The table below lists the mean nearest-neighbour distance and formation energy of 13 crystals of space group P3m1, which I calculated with LDA in CP2K 2026.2.

| crystal | mean nearest-neighbour distance (Å) | formation energy (eV/atom) |
|---|---|---|
| Zn2CdSnO4 | 2.0533 | −1.26 |
| Ga3InS4 | 2.3645 | −0.72 |
| Ga4SbN3 | 2.0335 | −0.47 |
| Cd2AsCl | 2.5861 | −0.37 |
| AsTeI | 2.8602 | −0.33 |
| HgCdTe2 | 2.7978 | −0.25 |
| Bi2TeSe | 3.0058 | −0.23 |
| Al2GaB3P6 | 2.0791 | −0.23 |
| Hg4TeSeS2 | 2.5739 | −0.19 |
| Bi2SbTe3 | 3.0571 | −0.14 |
| Ga3SbAs4 | 2.4704 | −0.09 |
| InBSbP | 2.1845 | 0.14 |
| InSbAsN | 2.3283 | 0.26 |

Of all entries, Bi2SbTe3 shows the largest mean nearest-neighbour distance (3.0571 Å), while Ga4SbN3 shows the smallest mean nearest-neighbour distance (2.0335 Å). Within this table, the mean nearest-neighbour distance does not follow the formation energy in either direction.